Volume per atom and formation energy of crystals that contain magnesium

The table covers 6 crystals that contain magnesium. Its columns give the volume per atom and formation energy, computed with PBEsol in VASP.

```
crystal,structure,volume per atom (Å³),formation energy (eV/atom)
CaMgZn2Sn2Se8,C2,27.823,-0.7024
Mg3HgSe4,Pm,26.837,-0.9548
MgZn4Se4S,Imm2,22.443,-0.8006
MgCd4O5,I-4m2,15.325,-1.3390
MgZnGeO4,Cm,11.888,-1.8629
Mg2CuAuF6,Fm-3m,11.784,-2.1712
```

CaMgZn2Sn2Se8 has the largest volume per atom in the table, at 27.823 Å³. Mg2CuAuF6 has the smallest volume per atom, at 11.784 Å³. Here formation energy and volume per atom mostly rise together. A higher formation energy usually comes with a larger volume per atom. MgZn4Se4S and Mg3HgSe4 break the pattern. With -0.8006 eV/atom against -0.9548 eV/atom, MgZn4Se4S has the higher formation energy. Its volume per atom of 22.443 Å³ is smaller than the 26.837 Å³ of Mg3HgSe4. The mean volume per atom is 25.701 Å³ for the 3 crystals that contain selenium, and 12.999 Å³ for the rest.